Values of volume per atom and formation energy for a set of crystals of space group P2/m

Here are 11 crystals of space group P2/m with their volume per atom and formation energy, calculated with r2SCAN using the unnamed plane-wave code. Unlike the other columns, the mean atomic mass is simply worked out from the formula.

| crystal | volume per atom (Å³) | formation energy (eV/atom) | mean atomic mass (u) |
|---|---|---|---|
| MgNbMo2 | 16.776 | 0.223 | 77.28 |
| ScNbMo2 | 17.310 | 0.106 | 82.44 |
| In2Ag9Bi | 19.075 | 0.008 | 117.45 |
| TaNb2P3 | 16.326 | -0.650 | 76.61 |
| TaNb3Se8 | 22.470 | -0.785 | 90.95 |
| AlCuSO | 13.125 | -1.316 | 34.65 |
| Ca3ZnCu2O6 | 11.799 | -2.074 | 34.06 |
| TaW3O8 | 11.183 | -2.185 | 71.71 |
| ZrHfW2O8 | 11.993 | -2.664 | 63.78 |
| NaLaZrTiO6 | 12.633 | -3.350 | 39.70 |
| ZrHf3O8 | 12.639 | -3.742 | 62.89 |

On the whole, the mean atomic mass rises with the volume per atom in this table. Compare AlCuSO with TaW3O8. The volume per atom of AlCuSO is larger (13.125 Å³ against 11.183 Å³), and still its mean atomic mass of 34.65 u is lower than that of TaW3O8, which is 71.71 u. Looking at volume per atom, TaNb3Se8 comes out highest at 22.470 Å³ and TaW3O8 lowest at 11.183 Å³.